Here you will find calculated values of the band gap and effective hole mass for 6 crystals that contain magnesium. The calculations were done with r2SCAN in VASP. The geometries were not relaxed with the method used for the values here, but with PBEsol. The mean atomic mass depends only on the formula and is listed for reference, not as a calculated result.

| crystal | structure | band gap (eV) | hole mass (mₑ) | mean atomic mass (u) |
|---|---|---|---|---|
| MgZn2Al2Si3N8 | Pm | 2.6 | 0.993 | 25.3 |
| MgAlInO4 | R3m | 3.3 | 2.527 | 32.9 |
| Mg3Te2Se | Imm2 | 2.8 | 0.765 | 67.8 |
| Mg3CdO4 | P3m1 | 1.7 | 1.277 | 31.2 |
| MgCd3HgS5 | R3m | 1.1 | 0.367 | 72.2 |
| MgZn3Cd4Te8 | I-4m2 | 1.5 | 0.243 | 105.7 |

- As a general tendency, the effective hole mass is larger where the band gap is larger.
- Compare Mg3Te2Se with Mg3CdO4. Although Mg3Te2Se has the larger band gap (2.8 eV, against 1.7 eV for Mg3CdO4), its effective hole mass of 0.765 mₑ is smaller than the 1.277 mₑ of Mg3CdO4.
- The band gap ranges from 1.1 eV for MgCd3HgS5 to 3.3 eV for MgAlInO4.